### Computed formation energy and Debye temperature for a set of crystals that contain selenium

Here we look at 11 crystals that contain selenium. Their formation energy and Debye temperature, as listed below, are results of calculations with PBEsol, performed in Quantum ESPRESSO 7.5. Not every crystal in this list is known to be makeable. Calculations of this kind cannot decide that, and some of these crystals exist only on paper.

| crystal | structure | formation energy (eV/atom) | elastic Debye temperature (K) |
|---|---|---|---|
| LiYSe2 | R-3m | -1.7223 | 287 |
| K8SeS3 | Pm-3m | -1.0834 | 226 |
| Na2MgSeS | I2_12_12_1 | -1.0786 | 249 |
| Mg3Te2Se | I-4m2 | -0.9368 | 198 |
| Zn2SeS | P-4m2 | -0.7350 | 308 |
| AlCd2CuSe4 | I-4 | -0.5735 | 228 |
| FeSeS | P2/m | -0.5460 | 570 |
| LiGeBSe4 | I-4 | -0.4285 | 236 |
| ZnCdTeSe | R3m | -0.4189 | 194 |
| HgCdSe2 | P3m1 | -0.3680 | 158 |
| BPSe4 | I-4 | -0.0800 | 251 |

Among these crystals, the Debye temperature is highest for FeSeS and lowest for HgCdSe2, with values of 570 K and 158 K respectively. The formation energy does not follow the Debye temperature in any clear way here. Although Na2MgSeS and BPSe4 have almost equal Debye temperature, 249 K and 251 K, their values of formation energy are clearly different, -1.0786 eV/atom and -0.0800 eV/atom.